For 16 crystals that contain tellurium, the Young's modulus and elastic constant C44 were calculated with LDA using the unnamed plane-wave code, and the results are given in the table.

| crystal | structure | Young's modulus (GPa) | C44 (GPa) |
|---|---|---|---|
| Zn2TeSe | P-4m2 | 73.48 | 37.67 |
| Zn2Cd2Te3Se | R3m | 50.71 | 17.26 |
| Hg3TeS2 | I4/mmm | 66.75 | 20.08 |
| MgTe | zinc blende | 33.16 | 17.34 |
| Mg6TeSe3S2 | P3m1 | 40.72 | 13.29 |
| GeTe | rock salt | 115.35 | 31.07 |
| Hg6TeSe3S2 | P3m1 | 40.06 | 12.27 |
| CdTe | zinc blende | 41.39 | 21.56 |
| GeTe | R3m | 85.80 | 44.81 |
| TeSO6 | R-3 | 337.51 | 226.84 |
| HgTe | zinc blende | 40.36 | 22.13 |
| Cd6TeSe3S2 | P3m1 | 43.03 | 13.46 |
| Zn6TeSe3S2 | P3m1 | 80.93 | 25.16 |
| SnTe | R3m | 80.87 | 54.07 |
| ZnTe | zinc blende | 67.93 | 35.14 |
| Zn5CdTe6 | P3m1 | 60.57 | 18.80 |

Crystals with a higher elastic constant C44 tend to have a higher Young's modulus as well. Counter to the trend, HgTe shows a Young's modulus of 40.36 GPa, which is lower than the 50.71 GPa found for Zn2Cd2Te3Se, even though HgTe has the higher elastic constant C44 (22.13 GPa against 17.26 GPa).